**Crystals that contain sulfur: volume per atom, band gap and effective hole mass**

For 10 crystals that contain sulfur, the table gives the volume per atom, band gap and effective hole mass calculated with r2SCAN in the unnamed code.

| crystal | structure | volume per atom (Å³) | band gap (eV) | hole mass (mₑ) |
|---|---|---|---|---|
| Ba2SrS3 | Immm | 31.309 | 2.65 | 0.613 |
| Cs4Au6S5 | P31m | 33.439 | 2.56 | 2.628 |
| YS2 | C2/m | 22.979 | 2.21 | 0.945 |
| YCuSO | P4/nmm | 15.142 | 1.95 | 0.890 |
| Sn2Se3S | C2 | 31.671 | 1.82 | 0.552 |
| ZrHfS4 | Pc | 19.999 | 1.35 | 0.416 |
| Zr3HfS8 | I-42m | 20.903 | 1.29 | 0.527 |
| Sc2TeS2 | Immm | 25.178 | 1.12 | 0.292 |
| Zn4Cd2Te2SeS3 | Cm | 24.857 | 0.78 | 0.302 |
| AgSbS | Pnma | 27.157 | 0.35 | 0.216 |

Band gap ranges from 0.35 eV for AgSbS to 2.65 eV for Ba2SrS3. Effective hole mass and band gap tend to rise together here: a larger band gap mostly comes with a larger effective hole mass. Not every pair follows this. For Ba2SrS3, the band gap is larger than for YS2 (2.65 eV against 2.21 eV), but the effective hole mass is smaller (0.613 mₑ against 0.945 mₑ).